Each row holds one of 6 crystals of space group Pnnm, together with its volume per atom and lattice parameter c. The values come from optB88-vdW calculations run in SIESTA 5.4.2.

```
crystal	volume per atom (Å³)	c (Å)
Rh2B	12.294	3.17
Pt2B	13.438	3.29
Ag2B	15.431	3.71
LaAuO2	17.201	3.85
OsSb2	22.770	3.30
CaCl2	27.744	4.16
```

At the top end of the volume per atom range stands CaCl2 with 27.744 Å³. The bottom end is Rh2B with 12.294 Å³. Across the table, a larger volume per atom is mostly found in crystals whose lattice parameter c is larger. For Ag2B and OsSb2 the tendency is reversed: lattice parameter c 3.71 Å against 3.30 Å, volume per atom 15.431 Å³ against 22.770 Å³, so Ag2B has the larger lattice parameter c but the smaller volume per atom. For Pt2B the lattice parameter c is 3.29 Å, for OsSb2 it is 3.30 Å, almost the same. The volume per atom differs clearly, with 13.438 Å³ for Pt2B and 22.770 Å³ for OsSb2.